Volume per atom, density and band gap of crystals of space group Pm that contain phosphorus

For each of 7 crystals of space group Pm that contain phosphorus, the table gives the volume per atom, density and band gap as calculated with r2SCAN in VASP.

<table>
<tr><th>crystal</th><th>volume per atom (Å³)</th><th>density (g/cm³)</th><th>band gap (eV)</th></tr>
<tr><td>TaNb3PN3</td><td>12.11</td><td>9.1</td><td>0.00</td></tr>
<tr><td>Ag6AsPTe8</td><td>30.86</td><td>6.0</td><td>0.00</td></tr>
<tr><td>In3SbAsP</td><td>29.66</td><td>5.3</td><td>0.00</td></tr>
<tr><td>Ga2AsP</td><td>21.43</td><td>4.8</td><td>1.57</td></tr>
<tr><td>B2AsP</td><td>12.65</td><td>4.2</td><td>1.27</td></tr>
<tr><td>Al3InPN3</td><td>13.71</td><td>4.1</td><td>0.22</td></tr>
<tr><td>Al2AsP</td><td>21.63</td><td>3.1</td><td>1.70</td></tr>
</table>

Values of density range from 3.1 g/cm³ for Al2AsP to 9.1 g/cm³ for TaNb3PN3. As a tendency, a higher density goes with a smaller band gap. For Ga2AsP and Al3InPN3 the order is different: Ga2AsP has the higher density (4.8 g/cm³ versus 4.1 g/cm³), while its band gap (1.57 eV) is larger than that of Al3InPN3 (0.22 eV).